Point defects in crystals that contain chlorine and their calculated maximum shift of a host atom and defect formation energy

Listed below are the maximum shift of a host atom and defect formation energy of 7 point defects in crystals that contain chlorine, as calculated using r2SCAN+D3(BJ) and the VASP code.

```
crystal,crystal structure,defect,max. shift of a host atom (Å),defect formation energy (eV)
Zn3CdCl8,R-3m,"Cd-on-Zn antisite, cell of 24 atoms",0.140,0.0
Cd2I3Cl,R-3m,"Cd interstitial, cell of 25 atoms",0.250,1.6
BeCl2,Ibam,"Be interstitial, cell of 31 atoms",1.549,2.9
BiClO,P4/nmm,"Cl vacancy, cell of 23 atoms",0.075,3.8
ZrCl3,P6_3/mcm,"Cl vacancy, cell of 23 atoms",0.122,4.6
Mg3ICl5,P31m,"Mg-on-Cl antisite (site 1 of 2), cell of 27 atoms",0.559,6.0
ScAlCl6,R3,"Cl-on-Al antisite, cell of 32 atoms",0.489,9.2
```

No clear relation between the maximum shift of a host atom and the defect formation energy is apparent in these data. The maximum shift of a host atom is largest for the Be interstitial in BeCl2 (1.549 Å) and smallest for the Cl vacancy in BiClO (0.075 Å).

Each defect is taken to be neutral, and the energies refer to atoms added or removed by exchange with the pure elements.